## Crystals that contain gallium: shear modulus, bulk modulus and mean nearest-neighbour distance

Listed below are 8 crystals that contain gallium together with their shear modulus, bulk modulus and mean nearest-neighbour distance, as obtained from calculations with PET-OMAD-S in UPET.

| crystal | shear modulus (GPa) | bulk modulus (GPa) | mean nearest-neighbour distance (Å) |
|---|---|---|---|
| Ga3In5N8 (P-4) | 63.2 | 147 | 2.0215 |
| Al3Ga3In2As6N2 (C2) | 38.8 | 76 | 2.2103 |
| Al5GaAs5P (Pm) | 37.0 | 69 | 2.4276 |
| Al2Ga2SbP3 (P3m1) | 33.9 | 69 | 2.4006 |
| GaInSbN (P3m1) | 17.8 | 68 | 2.1855 |
| LiGa3 (Cu3Au type) | 16.5 | 65 | 2.8203 |
| GaInAs2 (R3m) | 28.9 | 57 | 2.5018 |
| Li2Ga5 (P4/mbm) | 19.6 | 49 | 2.6834 |

The crystals LiGa3 and Ga3In5N8 mark the two ends of the range in mean nearest-neighbour distance, with 2.8203 Å and 2.0215 Å, respectively. Crystals with a higher bulk modulus tend to have a smaller mean nearest-neighbour distance, although the relation is not strict. The trend does not hold for all pairs. The bulk modulus of Al5GaAs5P is higher than that of GaInSbN (69 GPa against 68 GPa), but its mean nearest-neighbour distance is larger (2.4276 Å against 2.1855 Å).